## The density of states near the Fermi level, maximum shift of a host atom and defect formation energy of point defects in crystals that contain molybdenum

What follows is a table of density of states near the Fermi level, maximum shift of a host atom and defect formation energy for 8 point defects in crystals that contain molybdenum, all of it calculated with PBE in Quantum ESPRESSO.

| crystal | crystal structure | defect | DOS within 0.4 eV of the Fermi level (states/eV per atom) | max. shift of a host atom (Å) | defect formation energy (eV) |
|---|---|---|---|---|---|
| TiMoC2 | R-3m | Ti vacancy, cell of 27 atoms | 0.3 | 0.152 | 5.253 |
| ZrMoSi | Fmmm | Mo vacancy, cell of 23 atoms | 0.7 | 0.113 | 3.043 |
| VWMo2Si8 | I-4m2 | Si vacancy (next to 2 Mo, 5 Si, 2 V and 1 W), cell of 23 atoms | 0.5 | 0.101 | 2.903 |
| Mo3B2 | P4/mbm | B interstitial, cell of 31 atoms | 0.5 | 0.378 | 2.802 |
| Ru6WMo | P-6m2 | Ru vacancy (site 1 of 2), cell of 23 atoms | 1.0 | 0.045 | 2.756 |
| RuMo | WC type | Mo vacancy, cell of 35 atoms | 1.0 | 0.059 | 2.606 |
| TaWMoN3 | P3m1 | N vacancy (next to 3 Ta and 3 W), cell of 23 atoms | 0.4 | 0.062 | 1.868 |
| TaMoN2 | Pmm2 | Ta-on-Mo antisite, cell of 32 atoms | 0.4 | 0.020 | −1.561 |

The defect formation energy and the maximum shift of a host atom largely move in step: the higher the one, the larger the other, as a rule. The Mo vacancy in ZrMoSi and the B interstitial in Mo3B2 break the pattern. With 3.043 eV, the Mo vacancy in ZrMoSi has the higher defect formation energy (against 2.802 eV for the B interstitial in Mo3B2), while its maximum shift of a host atom of 0.113 Å is smaller than the 0.378 Å of the B interstitial in Mo3B2.

The largest maximum shift of a host atom in the table belongs to the B interstitial in Mo3B2, at 0.378 Å, and the smallest to the Ta-on-Mo antisite in TaMoN2, at 0.020 Å. The B interstitial in Mo3B2 and the Ru vacancy in Ru6WMo have almost the same defect formation energy, 2.802 eV and 2.756 eV, but clearly different maximum shifts of a host atom: 0.378 Å and 0.045 Å.

Each defect is neutral, and its energy is given for atoms exchanged with the pure elements.